**Sheets that contain tin and their effective hole mass and mean nearest-neighbour distance**

Listed here are 6 sheets that contain tin with their effective hole mass and mean nearest-neighbour distance. The values come from calculations with PBE, run in SIESTA 5.4.2.

```
crystal    hole mass (mₑ)  mean nearest-neighbour distance (Å)
Sn4SeS7             0.500                                2.634
SnSeS               0.388                                2.678
PtSnS4              0.505                                2.448
Sn2TeSe             0.107                                2.858
SnO                 3.048                                2.284
GeSnSe2S2           0.442                                2.571
```

The effective hole mass and the mean nearest-neighbour distance mostly move in opposite directions in this table. Compared with GeSnSe2S2, Sn4SeS7 has a larger effective hole mass, 0.500 mₑ against 0.442 mₑ. Even so, its mean nearest-neighbour distance of 2.634 Å is larger than that of GeSnSe2S2, 2.571 Å. SnO shows the largest effective hole mass in the table (3.048 mₑ), while Sn2TeSe shows the smallest (0.107 mₑ).